### Films with (11-20) faces that contain tin: computed electron affinity, ionisation energy and minimum direct gap

The calculations covered 9 films with (11-20) faces that contain tin. They were done in PySCF 2.15.1 with LDA. The table records the electron affinity, ionisation energy and minimum direct gap for each. Before these calculations, the structures were relaxed with PBEsol.

| crystal | crystal structure | film | electron affinity (eV) | ionisation energy (eV) | minimum direct gap (eV) |
|---|---|---|---|---|---|
| Si2GeSn(11-20) | R3m | 4.1 Å, H-capped | 2.9 | 5.00 | 2.055 |
| Cd2SnPb2S5(11-20) | R3m | 4.0 Å | 3.5 | 5.29 | 1.812 |
| SnPbSeS(11-20) | R3m | 4.2 Å | 3.7 | 4.95 | 1.380 |
| Sn2PbS3(11-20) | P-3m1 | 8.2 Å | 3.9 | 4.67 | 0.927 |
| SnPbTeSe(11-20) | R3m | 8.8 Å | 4.2 | 4.86 | 0.793 |
| SnPb4Te4Se(11-20) | R3m | 9.1 Å | 4.2 | 4.91 | 0.816 |
| Ge2SnS3(11-20) | P3m1 | 5.8 Å | 4.4 | 4.90 | 0.734 |
| Ge2Sn3C(11-20) | P3m1 | 4.1 Å | 4.5 | 4.84 | 0.600 |
| ZnSnTeC(11-20) | R3m | 3.8 Å | 4.6 | 5.27 | 0.776 |

A larger electron affinity generally went with a smaller minimum direct gap. This was a tendency, not a strict rule. Compare ZnSnTeC(11-20) with Ge2SnS3(11-20). The electron affinity of ZnSnTeC(11-20) was 4.6 eV, that of Ge2SnS3(11-20) was 4.4 eV. The minimum direct gap came to 0.776 eV and 0.734 eV. So the minimum direct gap of ZnSnTeC(11-20) was larger, against the tendency. The 3 crystals that contain tellurium had a mean minimum direct gap of 0.795 eV. The others averaged 1.251 eV. The minimum direct gap ranged from 0.600 eV for Ge2Sn3C(11-20) to 2.055 eV for Si2GeSn(11-20).